# Calculated values of ionisation energy, band gap and electron affinity for films with (100) faces

Using GPAW, we computed the ionisation energy, band gap and electron affinity of 15 films with (100) faces at the HSE06@PBE level. The results are listed in the table. Structural relaxation had been carried out separately with r2SCAN before the properties were computed.

```
crystal	crystal structure	film	ionisation energy (eV)	band gap (eV)	electron affinity (eV)
NaBF4(100)	Cmcm	3.4 Å	11.049	9.8	1.3
CO2(100)	P4_12_12	6.0 Å	9.614	6.9	2.7
SiO2(100)	rutile	8.4 Å	10.014	6.7	3.3
HfO2(100)	I4_1/amd	6.0 Å	7.647	5.9	1.8
CsCSN(100)	Pnma	11.9 Å	6.261	5.1	1.1
SrHBr(100)	P4/nmm	10.5 Å	5.951	4.7	1.3
GeO2(100)	Pbcn	6.5 Å	9.767	3.7	6.0
GaAlN2(100)	Pca2_1	13.6 Å	6.532	3.5	3.1
InCl(100)	Cmcm	4.3 Å	6.036	3.3	2.7
MgCd2S3(100)	Pmn2_1	6.1 Å	6.705	3.1	3.6
Al3As2P(100)	I-4m2	4.0 Å	6.183	2.8	3.4
MgZn2Te3(100)	Imm2	6.5 Å	5.857	2.5	3.4
BaZrS3(100)	Pnma	14.2 Å	6.507	2.4	4.2
MgHg2Te3(100)	I-4m2	4.6 Å	5.696	2.2	3.5
Cs2PdI6(100)	I4/mmm	9.2 Å	6.547	1.8	4.8
```

For the majority of entries, a crystal whose band gap is larger than that of another has a smaller electron affinity. This trend is not without exceptions. GeO2(100) has a larger band gap than MgZn2Te3(100) (3.7 eV against 2.5 eV), yet its electron affinity is larger (6.0 eV against 3.4 eV). Of all entries, the electron affinity is largest for GeO2(100), at 6.0 eV, and smallest for CsCSN(100), at 1.1 eV.